Density, volume per atom and effective electron mass computed for a set of crystals that contain aluminium

The table lists density, volume per atom and effective electron mass for 18 crystals that contain aluminium, calculated with PBE in Quantum ESPRESSO. The mean atomic mass depends only on the formula of a crystal and is therefore not part of the calculated results.

```
crystal             density (g/cm³)  mean atomic mass (u)  volume per atom (Å³)  electron mass (mₑ)
NbAlO4 (Cmc2_1)                4.13                    31                  12.3               2.483
AlBO3 (R-3c)                   3.49                    17                   8.2               0.854
ScAlO3 (Cm)                    3.63                    24                  11.0               0.686
Sc2AlInN4 (P2/m)               5.35                    36                  11.2               0.520
YAl2InO6 (R32)                 5.69                    35                  10.3               0.344
Al5As4P (R3m)                  3.36                    47                  23.0               0.332
AlP (wurtzite)                 2.31                    29                  20.9               0.328
Al2AsP (P-4m2)                 2.99                    40                  22.2               0.299
Al6PN5 (Cm)                    3.01                    22                  12.1               0.264
ScAlN2 (P4/mmm)                4.08                    25                  10.2               0.244
AlGaIn2O6 (Pm)                 6.06                    42                  11.6               0.221
Al4P3N (P-43m)                 2.52                    27                  17.7               0.215
AlIn3O6 (R3)                   6.50                    47                  11.9               0.199
Al2GaInP4 (P-42m)              3.40                    45                  22.1               0.197
ScAlBi2O6 (P4/mmm)             7.98                    59                  12.2               0.172
AlGaInP3 (P3m1)                3.73                    51                  22.6               0.126
Al2In2AsP3 (R3m)               3.87                    56                  24.2               0.100
AlIn4P5 (R3m)                  4.21                    64                  25.3               0.068
```

There is a general tendency for a larger effective electron mass to go with a lower mean atomic mass. A departure from this pattern is seen for Al5As4P and Al4P3N. Their effective electron masses are 0.332 mₑ and 0.215 mₑ, so Al5As4P has the larger effective electron mass, but the mean atomic masses are 47 u and 27 u, so the mean atomic mass of Al5As4P is higher. In effective electron mass, the table spans from AlIn4P5, at 0.068 mₑ, up to NbAlO4, at 2.483 mₑ. Because PBE usually gives slightly larger volumes than measured, the densities it yields are usually slightly too low.